Oxygen vacancies, with calculated maximum shift of a host atom, outward shift of the neighbours and maximum gap near the Fermi level

The table below lists the maximum shift of a host atom, outward shift of the neighbours and maximum gap near the Fermi level of 9 oxygen vacancies, all calculated with PBEsol in VASP.

```
crystal	crystal structure	defect	max. shift of a host atom (Å)	mean outward shift of neighbours (Å)	max. gap near the Fermi level (eV)
P2O5	Fdd2	O vacancy (site 3 of 3), cell of 41 atoms	0.4	-0.3	4.1
SiO2	C2	O vacancy (site 3 of 5), cell of 23 atoms	0.4	-0.2	4.8
Si2GeSnO8	C2/m	O vacancy (next to 1 Ge, 1 Si and 1 Sn), cell of 35 atoms	0.2	0.0	2.7
YScTa2O8	P2	O vacancy (next to 2 Ta and 1 Y), cell of 23 atoms	0.1	0.0	2.5
Ba2ZrSnO6	I4/m	O vacancy (site 2 of 2), cell of 29 atoms	0.3	0.0	2.5
Mg3Zn2O5	C2/m	O vacancy (next to 5 Mg and 1 Zn), cell of 29 atoms	0.5	0.0	2.2
MgZnO2	P3m1	O vacancy (next to 4 Mg), cell of 31 atoms	0.0	0.0	0.4
HfTiGe2O8	Immm	O vacancy (next to 2 Ge and 1 Ti), cell of 35 atoms	0.2	0.1	0.6
NbAlPb2O6	P4/mmm	O vacancy (next to 1 Al and 1 Nb), cell of 29 atoms	0.1	0.1	1.1
```

A larger maximum gap near the Fermi level usually goes with a smaller outward shift of the neighbours in this table. One departure concerns the O vacancy in NbAlPb2O6 and the O vacancy in MgZnO2. The maximum gap near the Fermi level is 1.1 eV for the O vacancy in NbAlPb2O6 and 0.4 eV for the O vacancy in MgZnO2, while the outward shift of the neighbours is 0.1 Å and 0.0 Å respectively, so the outward shift of the neighbours of the O vacancy in NbAlPb2O6 is larger despite the larger maximum gap near the Fermi level. The maximum gaps near the Fermi level range from 0.4 eV for the O vacancy in MgZnO2 to 4.8 eV for the O vacancy in SiO2.